Band gap, formation energy, density and mean nearest-neighbour distance of crystals that contain tellurium

The table lists the band gap, formation energy, density and mean nearest-neighbour distance of 18 crystals that contain tellurium. All values were calculated with r2SCAN in the unnamed code.

| crystal | structure | band gap (eV) | formation energy (eV/atom) | density (g/cm³) | mean nearest-neighbour distance (Å) |
|---|---|---|---|---|---|
| GeBi2Te3Se | Imm2 | 0.15 | −0.101 | 6.7 | 2.8142 |
| GePbTeSe | P4/mmm | 0.00 | −0.186 | 7.0 | 3.0262 |
| Hg6TeSe3S2 | P2 | 0.89 | −0.194 | 8.2 | 2.4867 |
| GeSn2TeSe3 | Cm | 0.00 | −0.241 | 5.9 | 2.7974 |
| Sn6Te5Se | C2/m | 0.00 | −0.280 | 6.3 | 3.1027 |
| TiCu2HgTe4 | I-42m | 0.17 | −0.313 | 6.4 | 2.6235 |
| Ag6TeO6 | R-3 | 0.43 | −0.481 | 7.8 | 2.0532 |
| Cd4HgTe3Se2 | R3m | 0.34 | −0.545 | 6.0 | 2.7343 |
| Zr12MnNiTe4 | P-62m | 0.00 | −0.596 | 7.5 | 2.8069 |
| MgZn5Te6 | Pmm2 | 1.90 | −0.638 | 5.3 | 2.6589 |
| NaBiTe2 | R-3m | 1.41 | −0.648 | 6.1 | 3.1829 |
| Cd5TeS4 | I-4m2 | 0.91 | −0.752 | 5.0 | 2.5829 |
| Mg3SnTe2S2 | P4/mmm | 0.00 | −0.927 | 4.4 | 2.7528 |
| Mg3Cd2Te3Se2 | Cm | 1.89 | −0.971 | 4.4 | 2.6637 |
| Th2SiGeTe2 | P4/mmm | 0.00 | −1.082 | 8.4 | 3.0854 |
| Sc2TeSe | R-3m | 0.00 | −1.572 | 5.4 | 2.7692 |
| BaSrTe4O12 | Amm2 | 2.54 | −1.648 | 5.9 | 2.0037 |
| Ti3Ag2P6TeO24 | R3 | 2.33 | −2.351 | 3.7 | 1.6341 |

The band gap and the mean nearest-neighbour distance mostly move in opposite ways. A crystal with a larger band gap usually has a smaller mean nearest-neighbour distance. The trend fails for NaBiTe2 and Mg3SnTe2S2. Their band gap values are 1.41 eV and 0.00 eV. Their mean nearest-neighbour distance values are 3.1829 Å and 2.7528 Å. The mean nearest-neighbour distance of NaBiTe2 is larger, although its band gap is larger. The tendency fails for MgZn5Te6 and Ag6TeO6 too. For MgZn5Te6, the band gap is 1.90 eV. For Ag6TeO6, it is 0.43 eV. So MgZn5Te6 has the larger band gap. But the mean nearest-neighbour distance of MgZn5Te6 is 2.6589 Å, and that of Ag6TeO6 is 2.0532 Å. The mean nearest-neighbour distance of MgZn5Te6 is therefore larger.